Crystals of space group C2/m: band gaps

For 10 crystals of space group C2/m, the table gives the band gaps. These are calculated values, obtained with PBEsol in GPAW. Before these calculations, the structures were relaxed with a different method, PBE. Note the difference in origin: the mean atomic mass follows from the formula, while the other values were calculated.

```
crystal    band gap (eV)  mean atomic mass (u)
LiNbO3              3.58                    30
Sb8Te3Se3           0.00                   114
Ge2SnS3             0.00                    60
Ta3Nb2C5            0.00                    79
NaSc2CuO4           2.67                    30
GaInO3              1.35                    47
Ta2Zn2O7            3.30                    55
In2Ni3Bi2           0.00                   118
Mg3ZnO4             2.99                    25
Hf5CN4              0.00                    96
```

Crystals with a larger band gap mostly have a lower mean atomic mass. Ta2Zn2O7 and NaSc2CuO4 go against this. Although Ta2Zn2O7 has the larger band gap of the two (3.30 eV and 2.67 eV), its mean atomic mass of 55 u is higher than the 30 u of NaSc2CuO4. If we take the 5 crystals that contain oxygen, their band gap averages 2.78 eV. For the rest of the table the average is 0.00 eV.